## Films with (10-11) faces: electron affinity, ionisation energy and minimum direct gap

The following table contains the electron affinity, ionisation energy and minimum direct gap of 9 films with (10-11) faces. None of the values are measured. They were obtained from calculations with PBE in GPAW. The atomic positions and cell shapes were optimized in advance with another method, PBEsol.

| crystal | crystal structure | film | electron affinity (eV) | ionisation energy (eV) | minimum direct gap (eV) |
|---|---|---|---|---|---|
| Ga2O3(10-11) | R-3c | 8.3 Å | 5.31 | 7.345 | 2.0 |
| TiO2(10-11) | P6_222 | 3.9 Å | 4.68 | 7.278 | 2.6 |
| AlGaO3(10-11) | R-3 | 8.1 Å | 4.38 | 7.212 | 2.9 |
| TiZnO3(10-11) | R-3 | 8.4 Å | 3.89 | 6.675 | 2.8 |
| GaInO3(10-11) | R-3 | 8.6 Å | 5.14 | 6.441 | 1.3 |
| TeS2(10-11) | – | 10 Å, S at the surface | 5.04 | 5.382 | 0.6 |
| SiSn(10-11) | R-3m | 3.6 Å, H-capped | 3.51 | 5.141 | 1.7 |
| Ge(10-11) | P6_3/mmc | 7.7 Å, H-capped | 3.34 | 4.381 | 1.0 |
| BaGe3(10-11) | P6_3/mmc | 3.8 Å | 3.12 | 3.658 | 0.6 |

If the table is divided into the 5 crystals that contain oxygen and the others, the mean minimum direct gap of the two groups is 2.3 eV and 1.0 eV respectively. In general, the minimum direct gap is larger where the ionisation energy is higher, with some exceptions. The comparison of Ga2O3(10-11) with AlGaO3(10-11) runs against this pattern. Although Ga2O3(10-11) has a higher ionisation energy (7.345 eV versus 7.212 eV), its minimum direct gap of 2.0 eV is smaller than that of AlGaO3(10-11) (2.9 eV).